This table holds calculated elastic constant C33, elastic constant C13 and density for 7 crystals of two elements. The method is r2SCAN, and the program is VASP.

<table>
<tr><th>crystal</th><th>structure</th><th>C33 (GPa)</th><th>C13 (GPa)</th><th>density (g/cm³)</th></tr>
<tr><td>Ga2O3</td><td>R-3c</td><td>378.68</td><td>135.18</td><td>6.41</td></tr>
<tr><td>TaS</td><td>I4_1md</td><td>296.71</td><td>146.97</td><td>11.51</td></tr>
<tr><td>V2Al</td><td>I4/mmm</td><td>249.30</td><td>103.38</td><td>5.08</td></tr>
<tr><td>BeS</td><td>wurtzite</td><td>224.71</td><td>36.75</td><td>2.35</td></tr>
<tr><td>CdPd</td><td>WC type</td><td>224.65</td><td>106.19</td><td>10.46</td></tr>
<tr><td>MnNi</td><td>CsCl type</td><td>173.53</td><td>144.54</td><td>7.59</td></tr>
<tr><td>Si2Sn</td><td>P3m1</td><td>156.51</td><td>32.73</td><td>3.95</td></tr>
</table>

Density ranges from 2.35 g/cm³ for BeS to 11.51 g/cm³ for TaS. By and large, the crystals with the higher elastic constant C13 are also those with the higher density. Ga2O3 and CdPd break the pattern. The elastic constant C13 of Ga2O3 is higher (135.18 GPa against 106.19 GPa), but its density is lower (6.41 g/cm³ against 10.46 g/cm³). The elastic constant C13 of TaS (146.97 GPa) is close to that of MnNi (144.54 GPa). Their densities, 11.51 g/cm³ and 7.59 g/cm³, are not.